For each of 11 point defects in crystals that contain tin, the following table gives the maximum shift of a host atom and outward shift of the neighbours as calculated with MACE-MPA-0 in MACE.

| crystal | crystal structure | defect | max. shift of a host atom (Å) | mean outward shift of neighbours (Å) |
|---|---|---|---|---|
| SiGe3Sn2N8 | C2/m | N vacancy (next to 1 Ge, 1 Si and 2 Sn), cell of 27 atoms | 0.361 | -0.03 |
| Si3Ge3Sn2 | Pm | Ge-on-Si antisite (next to 1 Ge and 3 Sn), cell of 32 atoms | 0.056 | 0.05 |
| Si5Ge5Sn2 | P3m1 | Ge vacancy (site 1 of 5), cell of 35 atoms | 0.441 | -0.24 |
| Si2Ge3Sn | Cm | Ge-on-Si antisite (site 3 of 4), cell of 36 atoms | 0.064 | 0.05 |
| Mg2Sn3O8 | P6_3mc | Mg vacancy (4-fold site), cell of 25 atoms | 0.173 | 0.15 |
| SiGe2Sn | P3m1 | Ge vacancy (site 6 of 6), cell of 35 atoms | 0.479 | -0.45 |
| Si4GeSnN8 | Pm | N vacancy (site 7 of 8), cell of 27 atoms | 0.196 | 0.02 |
| Co2AuSn | Pmmm | Co vacancy (site 1 of 2), +1% biaxial strain in the (100) plane, cell of 31 atoms | 0.106 | -0.01 |
| Al2Cd3SnO8 | Cm | Cd vacancy (site 2 of 3), cell of 27 atoms | 0.158 | 0.09 |
| BaZnSnSb2 | Cmc2_1 | Ba vacancy, cell of 29 atoms | 0.236 | -0.04 |
| BaSnO3 | Cmmm | O vacancy (site 2 of 2), −1.2% biaxial strain in the (110) plane, cell of 29 atoms | 0.165 | -0.02 |

Moving to entries with a larger outward shift of the neighbours, one usually finds that the maximum shift of a host atom is smaller. One deviation concerns the Mg vacancy in Mg2Sn3O8 and the Co vacancy in Co2AuSn, where the outward shift of the neighbours is larger for the Mg vacancy in Mg2Sn3O8 (0.15 Å, compared with -0.01 Å for the Co vacancy in Co2AuSn) but the maximum shift of a host atom of the Mg vacancy in Mg2Sn3O8 (0.173 Å) is larger than that of the Co vacancy in Co2AuSn (0.106 Å).

Another exception concerns the N vacancy in Si4GeSnN8 and the O vacancy in BaSnO3: the N vacancy in Si4GeSnN8 has the larger outward shift of the neighbours of the two (0.02 Å versus -0.02 Å), yet its maximum shift of a host atom (0.196 Å) is larger than that of the O vacancy in BaSnO3 (0.165 Å). Among these crystals, the Ge vacancy in SiGe2Sn has the largest maximum shift of a host atom, 0.479 Å, and the Ge-on-Si antisite in Si3Ge3Sn2 the smallest maximum shift of a host atom, 0.056 Å.